This table summarizes calculated values of product of resistivity and mean free path, elastic constant C44 and Debye temperature for 9 crystals of three elements. Each value comes from PBEsol, as implemented in VASP 6.6.1.

| crystal | structure | resistivity × mean free path (×10⁻¹⁶ Ω m²) | C44 (GPa) | elastic Debye temperature (K) |
|---|---|---|---|---|
| Zr2HfN3 | I4/mmm | 7.686 | 124.0 | 605 |
| In2AsP | R-3m | 9.733 | 45.6 | 267 |
| WMoGe | R3m | 14.420 | 37.9 | 262 |
| MnPdSb | half-Heusler | 16.430 | 36.5 | 225 |
| CoAuSn2 | P-3m1 | 10.124 | 61.4 | 263 |
| TaWN | P3m1 | 6.378 | 121.0 | 362 |
| LaPd2Ge2 | I4/mmm | 12.011 | 50.0 | 279 |
| NbRuMo2 | P4/mmm | 6.912 | 100.2 | 404 |
| Al2SbP | R-3m | 10.926 | 40.3 | 305 |

The elastic constant C44 and the product of resistivity and mean free path broadly move in opposite directions: where the elastic constant C44 is higher, the product of resistivity and mean free path is usually smaller. Among the departures from this tendency is Zr2HfN3. Its elastic constant C44 of 124.0 GPa exceeds the 121.0 GPa of TaWN, whereas its product of resistivity and mean free path (7.686 ×10⁻¹⁶ Ω m²) is larger than the 6.378 ×10⁻¹⁶ Ω m² found for TaWN.